## Calculated basal-plane Drude plasma energy and elastic constant C13 of crystals of space group I4/mmm

The table lists the basal-plane Drude plasma energy and elastic constant C13 of 11 crystals of space group I4/mmm, calculated with PBEsol in the unnamed plane-wave code.

```json
[
  {"crystal": "V3Cu2", "basal-plane Drude plasma energy (eV)": 4.5, "C13 (GPa)": 135},
  {"crystal": "Sc2PC2", "basal-plane Drude plasma energy (eV)": 4.0, "C13 (GPa)": 48},
  {"crystal": "BaMg4", "basal-plane Drude plasma energy (eV)": 5.2, "C13 (GPa)": 24},
  {"crystal": "TaMo2", "basal-plane Drude plasma energy (eV)": 7.4, "C13 (GPa)": 165},
  {"crystal": "HfTi2C3", "basal-plane Drude plasma energy (eV)": 2.8, "C13 (GPa)": 110},
  {"crystal": "Al3Mo2", "basal-plane Drude plasma energy (eV)": 4.5, "C13 (GPa)": 114},
  {"crystal": "MoSi2", "basal-plane Drude plasma energy (eV)": 2.2, "C13 (GPa)": 96},
  {"crystal": "V2Ga", "basal-plane Drude plasma energy (eV)": 4.6, "C13 (GPa)": 115},
  {"crystal": "AgPd3", "basal-plane Drude plasma energy (eV)": 5.3, "C13 (GPa)": 156},
  {"crystal": "HfRu2Si2", "basal-plane Drude plasma energy (eV)": 4.6, "C13 (GPa)": 148},
  {"crystal": "CuRuW2", "basal-plane Drude plasma energy (eV)": 5.7, "C13 (GPa)": 224}
]
```

Among the crystals listed, CuRuW2 has the highest elastic constant C13, at 224 GPa, and BaMg4 the lowest elastic constant C13, at 24 GPa. The basal-plane Drude plasma energy and the elastic constant C13 tend to rise together in this table. BaMg4 has a higher basal-plane Drude plasma energy than V3Cu2 (5.2 eV against 4.5 eV), yet its elastic constant C13 is lower, at 24 GPa against 135 GPa.